For 11 crystals of the CdI2 type, the mean nearest-neighbour distance and lattice parameter c were calculated with r2SCAN+D3(BJ) using VASP 6.6.1 and are given below.

| crystal | mean nearest-neighbour distance (Å) | c (Å) |
|---|---|---|
| PtO2 | 2.03 | 4.0633 |
| PtP2 | 2.43 | 4.5239 |
| CaGe2 | 2.69 | 4.9146 |
| NaGe2 | 2.67 | 4.9411 |
| BiS2 | 2.78 | 5.0984 |
| GeS2 | 2.40 | 5.8616 |
| NbS2 | 2.47 | 5.8638 |
| GeSe2 | 2.55 | 6.1310 |
| SiTe2 | 2.71 | 6.7328 |
| BaI2 | 3.46 | 6.8404 |
| PbI2 | 3.24 | 7.0846 |

Crystals with a larger mean nearest-neighbour distance tend to have a larger lattice parameter c as well. Compared with GeS2, CaGe2 has a larger mean nearest-neighbour distance, 2.69 Å against 2.40 Å, and nevertheless a smaller lattice parameter c, 4.9146 Å against 5.8616 Å. CaGe2 and SiTe2 have nearly the same mean nearest-neighbour distance (2.69 Å and 2.71 Å) but clearly different lattice parameters c (4.9146 Å and 6.7328 Å). The lattice parameter c spans from 4.0633 Å for PtO2 to 7.0846 Å for PbI2.